### Crystals that contain nitrogen: volume per atom, shear modulus and bulk modulus

The volume per atom, shear modulus and bulk modulus listed here for 14 crystals that contain nitrogen are calculated values (PET-OMAD-S, UPET).

| crystal | volume per atom (Å³) | shear modulus (GPa) | bulk modulus (GPa) |
|---|---|---|---|
| Nb5MoN6 (Amm2) | 10.33 | 170.14 | 301.97 |
| ScHf2N3 (Immm) | 11.25 | 169.06 | 234.84 |
| Ti2Nb2CN3 (P4mm) | 10.11 | 160.13 | 278.92 |
| TiGaN2 (P4/mmm) | 9.46 | 157.29 | 263.10 |
| Hf3NbN4 (C2/m) | 11.18 | 151.48 | 259.27 |
| YSc2N3 (P2_1/m) | 12.19 | 141.07 | 186.27 |
| ZrTiVN3 (P-3m1) | 9.81 | 129.56 | 262.52 |
| MgHf2ZnAl8N12 (Cm) | 11.37 | 86.77 | 176.35 |
| NbIn3N4 (Pm-3m) | 12.20 | 78.63 | 192.25 |
| InN (zinc blende) | 15.54 | 51.67 | 130.51 |
| Ca3GeN (Pm-3m) | 21.47 | 42.66 | 58.47 |
| Ga2In2As3N (Fmm2) | 21.74 | 35.65 | 73.18 |
| GaIn3As3N (Pm) | 23.20 | 30.09 | 66.77 |
| ZnH4SeN2 (P2_1) | 10.90 | 15.95 | 28.01 |

- On the whole, the volume per atom is smaller for crystals whose bulk modulus is higher.
- An exception: NbIn3N4 has a higher bulk modulus than ZnH4SeN2 (192.25 GPa against 28.01 GPa), yet its volume per atom is larger (12.20 Å³ against 10.90 Å³).
- Averaged over the 4 crystals that contain indium, the volume per atom is 18.17 Å³, against 11.81 Å³ for the rest.
- The volume per atom is largest for GaIn3As3N (23.20 Å³) and smallest for TiGaN2 (9.46 Å³).